# Calculated volume per atom and maximum atomic spin moment of crystals that contain nickel

Below are calculated values of the volume per atom and maximum atomic spin moment for 11 crystals that contain nickel. The method is PBE, and the program is VASP 6.6.1. The column with the mean atomic mass is not a computed result. It is derived from the formula.

| crystal | mean atomic mass (u) | volume per atom (Å³) | max. spin moment of an atom (μB) |
|---|---|---|---|
| CoNiSeS (P3m1) | 57.16 | 14.05 | 0.5 |
| HfMnInNi2 (P4_2/mnm) | 93.13 | 15.69 | 3.5 |
| Y2Ga9Ni3 (Cmcm) | 70.10 | 16.22 | 0.0 |
| MnAlNi6 (P4/mmm) | 54.26 | 11.33 | 3.2 |
| Be6Ni7Ge2 (Fd-3m) | 40.68 | 10.13 | 0.0 |
| FeCo2Ni (C2/m) | 58.10 | 11.10 | 2.6 |
| Ni4Si2P (Pnma) | 45.99 | 11.54 | 0.0 |
| Ni3Pd2 (I4/mmm) | 77.78 | 12.76 | 0.7 |
| Mn2FeNi9 (P4/mmm) | 57.83 | 11.30 | 3.3 |
| Ni7Au (P4/mmm) | 75.98 | 11.81 | 0.7 |
| Ni3BP (Cmcm) | 43.57 | 10.36 | 0.0 |

At the top of the range in volume per atom stands Y2Ga9Ni3, with 16.22 Å³. At the bottom stands Be6Ni7Ge2, with 10.13 Å³. In most cases, a higher mean atomic mass goes with a larger volume per atom. FeCo2Ni does not fit the pattern when set beside Ni4Si2P. Its mean atomic mass is higher (58.10 u against 45.99 u). Its volume per atom is smaller (11.10 Å³ against 11.54 Å³). Ni3Pd2 and Y2Ga9Ni3 also depart from the trend. With 77.78 u, Ni3Pd2 has a higher mean atomic mass than Y2Ga9Ni3, which has 70.10 u. The volume per atom of Ni3Pd2 (12.76 Å³) is still smaller than the volume per atom of Y2Ga9Ni3 (16.22 Å³). CoNiSeS and FeCo2Ni are close in mean atomic mass (57.16 u, 58.10 u). They differ clearly in volume per atom (14.05 Å³, 11.10 Å³).